Calculated elastic constant C11 and Young's modulus of crystals of space group R-3m that contain nitrogen

The elastic constant C11 and Young's modulus given here for 14 crystals of space group R-3m that contain nitrogen were calculated, with PET-OMat-S as the method and UPET 0.3.1 as the code. The mean atomic mass is not a result of the calculations. It follows directly from the formula.

```
crystal,mean atomic mass (u),C11 (GPa),Young's modulus (GPa)
In2CN,63.9,242.38,187.24
Y2Sc2InN5,45.3,333.43,268.21
ZrVN2,42.5,359.20,314.97
HfTa2Nb2N5,79.6,384.36,194.68
TiTa2Nb2N5,66.6,390.22,236.90
ZrTa2Nb2N5,70.9,393.28,214.70
Hf2Ta3N5,97.0,399.21,233.14
Zr2Hf2NbN5,70.2,410.61,334.68
Hf3Si3N8,52.3,416.93,337.35
ZrHf3N4,85.3,419.67,341.96
Zr2Hf2C3N,73.7,450.86,401.93
TaNbCN,75.0,482.53,355.96
NbCrN2,43.2,513.22,296.78
HfSi5N8,30.8,555.76,459.48
```

As a rule, the elastic constant C11 tends to be higher where the Young's modulus is higher. Compare ZrVN2 and Hf2Ta3N5: ZrVN2 has a higher Young's modulus, 314.97 GPa against 233.14 GPa, and still its elastic constant C11 of 359.20 GPa is lower than the 399.21 GPa of Hf2Ta3N5. For the 5 entries that contain tantalum, the Young's modulus averages 247.08 GPa. The remaining entries average 326.96 GPa.